# The minimum direct gaps of crystals that contain silicon

The table below lists the minimum direct gaps of 11 crystals that contain silicon, which we calculate with rev-vdW-DF2 in CP2K 2026.2. A relaxation with r2SCAN provides the crystal structures used here. Unlike the other values, the mean atomic mass follows from the formula and requires no calculation.

```
crystal    structure  mean atomic mass (u)  minimum direct gap (eV)
Si4SnC5           Cm                    29                    1.421
Si4GeC5           Cm                    25                    2.091
Cs2SiF6        Fm-3m                    45                    6.955
Zr2SiGeO8      I-4m2                    34                    5.013
HfSi3O8         P2/m                    33                    1.804
Mg4TiSiO8       P3m1                    22                    4.572
Y2Si2O7       P2_1/c                    31                    4.962
Si3Sn3N8          R3                    39                    1.586
Si4PbC5           Cm                    38                    1.124
Si2GeC         I-42d                    35                    0.637
ZnAl2SiN4         Pm                    25                    2.596
```

Comparing the mean atomic mass with the minimum direct gap, we see no consistent pattern in this table. Cs2SiF6 has the largest minimum direct gap in the table, 6.955 eV, and Si2GeC has the smallest, 0.637 eV.